Using LDA within FLEUR, we calculated the Fermi velocity, density of states near the Fermi level and product of resistivity and mean free path of 11 crystals with the fcc structure. The results are collected in the table. All calculations were performed on structures previously relaxed at the PBEsol level.

```
crystal  mean Fermi velocity (×10⁵ m/s)  DOS within 0.2 eV of the Fermi level (states/eV per atom)  resistivity × mean free path (×10⁻¹⁶ Ω m²)
Ti                                  3.6                                                      1.655                                        5.14
Hf                                  4.8                                                      1.440                                        5.76
Zr                                  5.1                                                      1.432                                        5.65
Rh                                  6.3                                                      1.255                                        3.22
Re                                  7.5                                                      0.850                                        4.33
Li                                  7.8                                                      0.503                                        9.36
Cu                                 10.9                                                      0.299                                        6.52
Au                                 13.3                                                      0.286                                        8.35
Pb                                 14.2                                                      0.494                                        8.04
Ag                                 14.2                                                      0.263                                        8.32
In                                 14.4                                                      0.454                                        6.88
```

Among the crystals considered, Li has the largest product of resistivity and mean free path (9.36 ×10⁻¹⁶ Ω m²), while Rh has the smallest (3.22 ×10⁻¹⁶ Ω m²). The product of resistivity and mean free path generally runs counter to the density of states near the Fermi level, being smaller in crystals whose density of states near the Fermi level is higher. A counterexample is given by Hf and Re. With a density of states near the Fermi level of 1.440 states/eV per atom, Hf exceeds Re (0.850 states/eV per atom) in this respect, but its product of resistivity and mean free path, 5.76 ×10⁻¹⁶ Ω m², is larger than the 4.33 ×10⁻¹⁶ Ω m² found for Re.